## Table of minimum direct gap and effective hole mass for crystals that contain molybdenum

Values of minimum direct gap and effective hole mass are given for 9 crystals that contain molybdenum. They were obtained from LDA calculations run in PySCF 2.15.1. The atomic positions and cell shapes come from an earlier relaxation with rev-vdW-DF2. The column of mean atomic mass is obtained directly from the composition.

| crystal | structure | minimum direct gap (eV) | hole mass (mₑ) | mean atomic mass (u) |
|---|---|---|---|---|
| W3MoS8 | Pmm2 | 1.4 | 0.633 | 75.3 |
| WMoS4 | P-6m2 | 1.5 | 0.707 | 68.0 |
| Mo4Te5Se3 | Pm | 0.9 | 1.212 | 104.9 |
| WMoSe4 | P-6m2 | 1.3 | 0.892 | 99.3 |
| Mo4Te7Se | P3m1 | 0.7 | 1.344 | 113.0 |
| WMo3Te3Se5 | P3m1 | 0.6 | 1.183 | 104.1 |
| Mo4Te7S | Cm | 0.8 | 1.987 | 109.1 |
| WMo3S8 | Pmm2 | 1.5 | 0.735 | 60.7 |
| Mo2SeS3 | Cm | 1.5 | 0.788 | 61.2 |

Within the table, the 4 crystals that contain tellurium show a mean minimum direct gap of 0.8 eV, compared with 1.4 eV for those that do not. Crystals with a higher mean atomic mass tend to have a smaller minimum direct gap. The trend does not hold for Mo4Te7S relative to WMo3Te3Se5: mean atomic mass 109.1 u against 104.1 u, minimum direct gap 0.8 eV against 0.6 eV. The crystal with the higher mean atomic mass thus has the larger minimum direct gap.